### Crystals that contain gallium, calculated band gap, density and volume per atom

For 11 crystals that contain gallium, band gap, density and volume per atom were calculated with PBEsol using the unnamed code and are tabulated below. The mean atomic mass column comes from the formula alone.

\begin{tabular}{lrrrrr}
\hline
crystal & structure & mean atomic mass (u) & band gap (eV) & density (g/cm³) & volume per atom (Å³) \\
\hline
Al3GaO6 & Cm & 24.67 & 3.69 & 4.2 & 9.7 \\
Ga2O3 & C2/m & 37.49 & 2.22 & 5.9 & 10.6 \\
Mn3GaC & Pm-3m & 49.31 & 0.00 & 7.7 & 10.6 \\
Cr2GaC & P6\_3/mmc & 46.43 & 0.00 & 7.2 & 10.8 \\
GaCo & CsCl type & 64.33 & 0.00 & 9.3 & 11.5 \\
Ga2O & P-3m1 & 51.81 & 0.00 & 5.7 & 15.0 \\
Na2GaTlF6 & Fm-3m & 43.41 & 3.39 & 4.2 & 17.4 \\
Ga15InAs16 & I-43m & 73.73 & 0.33 & 5.3 & 23.0 \\
Ga2Se3 & Cc & 75.27 & 1.08 & 5.1 & 24.3 \\
Ga8Sb5P3 & R3m & 78.72 & 0.00 & 5.2 & 25.2 \\
GaSb & Imm2 & 95.74 & 0.02 & 5.6 & 28.5 \\
\hline
\end{tabular}

In most cases a crystal with a larger band gap has a lower density. Ga2O3 is an exception: its band gap is larger than that of Ga8Sb5P3 (2.22 eV against 0.00 eV), yet its density is higher (5.9 g/cm³ against 5.2 g/cm³).